## Computed volume per atom, density of states near the Fermi level and formation energy of crystals of space group P3m1

Below are volume per atom, density of states near the Fermi level and formation energy of 12 crystals of space group P3m1. They come from LDA calculations run in CP2K. The mean atomic mass is not a result of the calculations. It follows from the formula. These results do not tell us whether every crystal here can be made. Some of them exist only on paper.

| crystal | mean atomic mass (u) | volume per atom (Å³) | DOS within 0.2 eV of the Fermi level (states/eV per atom) | formation energy (eV/atom) |
|---|---|---|---|---|
| ScGaTe3 | 99.5 | 30.07 | 0.32 | −0.500 |
| Ga3InTe4 | 104.3 | 30.52 | 0.02 | −0.316 |
| CaSn2BiAs | 112.3 | 29.16 | 0.57 | −0.220 |
| NiTeSe | 88.4 | 19.16 | 0.48 | −0.219 |
| Ga2InSbN2 | 67.3 | 17.43 | 0.20 | −0.152 |
| Ga2SbAs3 | 81.0 | 25.42 | 0.34 | −0.023 |
| Ge3Sn | 84.1 | 24.53 | 0.06 | 0.061 |
| Si4GeC3 | 27.6 | 12.69 | 0.22 | 0.077 |
| GaInAsN | 68.4 | 18.29 | 0.34 | 0.081 |
| Si4Ge2SnC3 | 41.2 | 14.17 | 0.19 | 0.097 |
| CdSiSb2 | 96.0 | 29.66 | 0.44 | 0.224 |
| Si2GeC | 35.2 | 14.48 | 0.23 | 0.366 |

The formation energy and the mean atomic mass tend to move in opposite directions. CdSiSb2 and Ga2InSbN2 go against the tendency. The formation energy is higher for CdSiSb2, at 0.224 eV/atom against −0.152 eV/atom. Its mean atomic mass is still higher, at 96.0 u against 67.3 u.